We calculated the density and band gap of 16 crystals of space group Cm with PBE+D3, using CP2K. The results are collected in the table.

```
crystal         density (g/cm³)  band gap (eV)
Al2GaAs2P                 3.772            1.5
Al6Sb5As                  4.079            0.9
Zn3CdHg2S6                5.570            0.8
Al7InSb4As2P2             3.966            0.7
AlBP2                     2.623            0.6
Al4In8SbAsP10             4.247            0.6
BiSbS3                    5.587            0.5
Bi4TeSe2S3                7.083            0.5
Al5In3Sb4As2P2            4.432            0.4
BiSb3S6                   5.100            0.3
Bi4TeSe3S2                7.213            0.3
Zn3CdHg2Te6               6.402            0.2
Sb4Te3Se2S                5.903            0.2
Zn3CdHg2Se6               6.339            0.1
Ga4In2AsN5                6.113            0.0
Zn3CdHg2O6                7.570            0.0
```

Crystals with a larger band gap mostly have a lower density. Compare Bi4TeSe2S3 with Sb4Te3Se2S. The band gap of Bi4TeSe2S3 is larger (0.5 eV against 0.2 eV), while its density is higher (7.083 g/cm³ against 5.903 g/cm³), contrary to the tendency. The mean band gap is 0.8 eV for the 6 crystals that contain aluminium and 0.3 eV for all others. Along Zn3CdHg2O6 0.0 eV, Zn3CdHg2S6 0.8 eV, Zn3CdHg2Se6 0.1 eV, Zn3CdHg2Te6 0.2 eV, where only one element moves down its group, the band gap follows no steady direction.